# Substitution energy, change in volume per atom and distance to the site's neighbours of boron-doped crystals that contain nitrogen from calculation

The substitution energy, change in volume per atom and distance to the site's neighbours in this table belong to 11 boron-doped crystals that contain nitrogen and result from calculations with SevenNet-l3i5 in SevenNet.

| crystal | crystal structure | defect | substitution energy (eV) | change in volume (%) | mean distance to neighbours (Å) |
|---|---|---|---|---|---|
| TiN | I4/mmm | B-doped, −1% biaxial strain in the (001) plane, cell of 32 atoms | 3.191 | 0.19 | 2.1266 |
| Si2GeN4 | I-42d | B-doped, cell of 28 atoms | 2.182 | -2.55 | 1.6065 |
| Zr3CN2 | I4/mmm | B-doped, cell of 30 atoms | 2.030 | 1.12 | 2.3569 |
| Ti2Nb2CN3 | I4/mmm | B-doped, cell of 32 atoms | 2.019 | 0.96 | 2.2116 |
| ZrHfTiN3 | Imm2 | B-doped, cell of 30 atoms | 2.012 | 1.50 | 2.2646 |
| ZrN | rock salt | B-doped, cell of 54 atoms | 1.618 | 0.74 | 2.3327 |
| ZrSi2Ge2SnN8 | Pm | B-doped, cell of 42 atoms | 0.608 | -2.54 | 1.6317 |
| Ge3N4 | P31c | B-doped, cell of 28 atoms | 0.422 | -3.67 | 1.6224 |
| GeN2 | Pa-3 | B-doped, cell of 24 atoms | 0.386 | 1.71 | 1.4092 |
| HfNbCN | P-6m2 | B-doped, cell of 32 atoms | 0.189 | 0.39 | 2.3096 |
| NbMoCN | P3m1 | B-doped, cell of 36 atoms | -0.583 | 0.04 | 2.2463 |

In this table the substitution energy does not follow the change in volume per atom in any clear way.

Each defect carries no charge. Atoms that enter or leave the crystal come from or go to the pure elements.